# Calculated density of states near the Fermi level and maximum shift of a host atom of point defects in crystals that contain sulfur

Using Quantum ESPRESSO at the rev-vdW-DF2 level, we obtained the density of states near the Fermi level and maximum shift of a host atom of 13 point defects in crystals that contain sulfur, as listed below.

| crystal | crystal structure | defect | DOS within 0.4 eV of the Fermi level (states/eV per atom) | max. shift of a host atom (Å) |
|---|---|---|---|---|
| NbMoSe2S2 | P-6m2 | Mo-on-Nb antisite, cell of 24 atoms | 0.46 | 0.037 |
| TaMoS4 | P-6m2 | Ta-on-Mo antisite, cell of 24 atoms | 0.45 | 0.026 |
| TaCrS4 | P-6m2 | S vacancy (next to 3 Ta), cell of 23 atoms | 0.45 | 0.096 |
| PtWTeS3 | P3m1 | Pt interstitial, cell of 25 atoms | 0.42 | 0.970 |
| Hf2TeSeS2 | Pm | Te vacancy, cell of 23 atoms | 0.37 | 0.317 |
| Pt5TeSe8S | P3m1 | Pt vacancy (site 5 of 5), cell of 44 atoms | 0.35 | 0.118 |
| ZrTiSe2S2 | P-3m1 | O interstitial, cell of 25 atoms | 0.34 | 1.059 |
| TiWMo2S8 | P-6m2 | H interstitial, cell of 37 atoms | 0.29 | 0.092 |
| NbW2MoS8 | P3m1 | S vacancy (site 7 of 8), cell of 35 atoms | 0.25 | 0.078 |
| TaWS4 | P-6m2 | S vacancy (next to 3 Ta), cell of 23 atoms | 0.24 | 0.329 |
| TaWMo2S8 | P3m1 | S vacancy (site 2 of 8), cell of 35 atoms | 0.22 | 0.048 |
| Ta2PdS6 | C2/m | Pd-on-S antisite (site 2 of 3), cell of 27 atoms | 0.17 | 0.095 |
| ZrPtSe3S | P3m1 | S-on-Se antisite (site 2 of 3), cell of 24 atoms | 0.15 | 0.027 |

At 1.059 Å, the maximum shift of a host atom of the O interstitial in ZrTiSe2S2 is the largest in the table. That of the Ta-on-Mo antisite in TaMoS4, 0.026 Å, is the smallest. Comparing the maximum shift of a host atom with the density of states near the Fermi level across the table reveals no clear trend. The maximum shift of a host atom hardly distinguishes the S vacancy in TaCrS4 (0.096 Å) from the Pd-on-S antisite in Ta2PdS6 (0.095 Å), but the density of states near the Fermi level does, at 0.45 states/eV per atom and 0.17 states/eV per atom.